Calculations with SevenNet-l3i5 in SevenNet supplied the volume per atom and formation energy shown for the 11 crystals of three elements in this table.

```
crystal,structure,volume per atom (Å³),formation energy (eV/atom)
CdPtPb,P-42m,24.7,-0.230
Ni2SiGe,P2_1,12.3,-0.306
ZrMo3Si8,C222,14.3,-0.475
ScInN2,Pmm2,12.3,-0.808
LiSbO2,C2/c,12.7,-1.269
BaCu2O2,I4_1/amd,17.0,-1.344
SiGe3O8,P3m1,20.2,-1.812
Cs3HoBr6,Fm-3m,47.7,-1.940
ThSeO,P4/nmm,19.4,-2.918
HfTiO4,P2_1,10.8,-3.249
LuScF6,P2/m,13.2,-4.020
```

Whatever the volume per atom, the formation energy varies without any evident dependence on it in this set. At -0.230 eV/atom, the formation energy of CdPtPb is the highest listed, whereas that of LuScF6, at -4.020 eV/atom, is the lowest.